Summary: elastic constant C33, volume per atom and elastic constant C13 of crystals of space group I4/mmm

I calculated the elastic constant C33, volume per atom and elastic constant C13 of 9 crystals of space group I4/mmm with PBE, using VASP 6.6.1, and the values are collected below.

\begin{tabular}{lrrr}
\hline
crystal & C33 (GPa) & volume per atom (Å³) & C13 (GPa) \\
\hline
NbRe2 & 462.3 & 15.94 & 212 \\
Sc2BN3 & 457.9 & 10.84 & 76 \\
YSc2N3 & 351.6 & 12.70 & 92 \\
YSc2InN4 & 303.9 & 12.80 & 115 \\
LiAl3 & 101.5 & 16.38 & 41 \\
SrGa2Pd2 & 77.4 & 20.80 & 65 \\
WAs2 & 36.0 & 18.96 & 35 \\
K5Sr2P3 & 32.9 & 34.39 & 10 \\
Na4MgTe2Br2 & 27.8 & 28.05 & 13 \\
\hline
\end{tabular}

Broadly, the elastic constant C13 rises with the elastic constant C33 across the table, though not in every case. This does not hold for Sc2BN3 and YSc2InN4. With 457.9 GPa against 303.9 GPa, Sc2BN3 has the higher elastic constant C33, yet its elastic constant C13 is lower: 76 GPa against 115 GPa.

The 3 crystals that contain nitrogen have a mean elastic constant C33 of 371.1 GPa, the others one of 123.0 GPa. NbRe2 and Sc2BN3 are almost equal in elastic constant C33, at 462.3 GPa and 457.9 GPa. Their elastic constants C13, 212 GPa and 76 GPa, are clearly apart. The highest elastic constant C33 I found is that of NbRe2 (462.3 GPa). The lowest elastic constant C33 is that of Na4MgTe2Br2 (27.8 GPa).

With PBE, volumes tend to come out slightly too large, which makes the densities slightly too low.